## Calculated maximum gap near the Fermi level and maximum atomic spin moment of point defects in crystals that contain sulfur

The table that follows reports the maximum gap near the Fermi level and maximum atomic spin moment of 7 point defects in crystals that contain sulfur, each calculated with HSE06+D3(BJ) in the unnamed code. All structures had previously been relaxed with r2SCAN+D3(BJ), a different method from the one used for the properties.

| crystal | crystal structure | defect | max. gap near the Fermi level (eV) | max. spin moment of an atom (μB) |
|---|---|---|---|---|
| SiS2 | P2_1/c | Bi-doped, cell of 36 atoms | 2.3 | 0.226 |
| As2S3 | P2_1/c | Cd-doped, cell of 40 atoms | 1.3 | 0.288 |
| Pt2Sn3S10 | C2/m | As-doped, cell of 45 atoms | 1.1 | 0.360 |
| GeS2 | P4_2/nmc | Cr-doped, cell of 24 atoms | 0.9 | 2.107 |
| Al3Ga5Se4S4 | P3m1 | Sb-doped, cell of 48 atoms | 0.6 | 0.210 |
| AlGa7Se5S3 | P3m1 | Ge-doped, cell of 48 atoms | 0.6 | 0.173 |
| Ti2Sn3Se4S6 | P3m1 | S vacancy (site 2 of 6), cell of 44 atoms | 0.3 | 0.599 |

The maximum atomic spin moment ranges from 0.173 μB for Ge-doped AlGa7Se5S3 up to 2.107 μB for Cr-doped GeS2. The data give no clear sign that the maximum atomic spin moment depends on the maximum gap near the Fermi level in this set.